### The energy above the bulk, mean nearest-neighbour distance and minimum direct gap of single layers

Using SIESTA and PBEsol+D3(BJ), we calculated the energy above the bulk, mean nearest-neighbour distance and minimum direct gap for 10 single layers, and the table shows the results.

| crystal | energy above the bulk (J/m²) | mean nearest-neighbour distance (Å) | minimum direct gap (eV) |
|---|---|---|---|
| BiSbSe3 | 0.71 | 2.861 | 1.1 |
| Sb2As2Te5Se | 0.84 | 2.852 | 0.7 |
| HgPbTeSe | 0.59 | 2.797 | 0.7 |
| SnSe2 | 0.67 | 2.724 | 1.2 |
| MgBr2 | 0.39 | 2.668 | 5.2 |
| In4TeSe2S | 0.48 | 2.633 | 1.6 |
| SnSeS | 0.63 | 2.626 | 0.9 |
| Ga2In2TeSe3 | 0.49 | 2.535 | 1.3 |
| GaSe | 0.48 | 2.452 | 2.4 |
| Zn2PBr | 0.50 | 2.352 | 0.6 |

A higher energy above the bulk mostly comes with a smaller minimum direct gap. The trend does not hold for BiSbSe3 and Zn2PBr. With 0.71 J/m² against 0.50 J/m², BiSbSe3 is the one whose energy above the bulk is higher, but its minimum direct gap is larger (1.1 eV against 0.6 eV). MgBr2 has the largest minimum direct gap in the table, at 5.2 eV, and Zn2PBr the smallest, at 0.6 eV.